Table contents: electron affinity and band gap of 12 films that contain antimony, from LDA calculations performed with VASP.

| crystal | crystal structure | film | electron affinity (eV) | band gap (eV) |
|---|---|---|---|---|
| Li3Zn2SbO6(010) | C2/m | 13.4 Å | 3.409 | 2.504 |
| Al5SbAs3P(11-20) | R3m | 4.0 Å | 3.990 | 1.775 |
| Ga2SbP(11-20) | – | 8 Å, P at the surface | 4.221 | 1.217 |
| CaZn2Sb2(11-20) | P-3m1 | 4.4 Å | 3.560 | 1.216 |
| Bi3SbTe4S2(010) | Cm | 4.2 Å | 3.808 | 1.080 |
| GaInSb2(11-20) | R3m | 4.4 Å | 4.035 | 0.974 |
| Al5InSb6(10-10) | P31m | 13.1 Å | 4.219 | 0.878 |
| In5SbAs2P2(100) | I-4m2 | 8.6 Å | 4.246 | 0.666 |
| Si6SbN5O3(110) | – | 14 Å, Sb at the surface | 4.508 | 0.647 |
| In2SbP(110) | – | 9 Å, P at the surface | 4.538 | 0.509 |
| In3Sb2As(110) | – | 14 Å, As at the surface | 4.376 | 0.400 |
| Bi3SbTe5Se(010) | Cm | 8.6 Å | 4.500 | 0.298 |

The largest electron affinity is found for In2SbP(110), the smallest electron affinity for Li3Zn2SbO6(010). In most cases the electron affinity is smaller where the band gap is larger. Al5SbAs3P(11-20) deviates from this trend: its band gap (1.775 eV) exceeds that of CaZn2Sb2(11-20) (1.216 eV), yet its electron affinity (3.990 eV) is larger than that of CaZn2Sb2(11-20) (3.560 eV).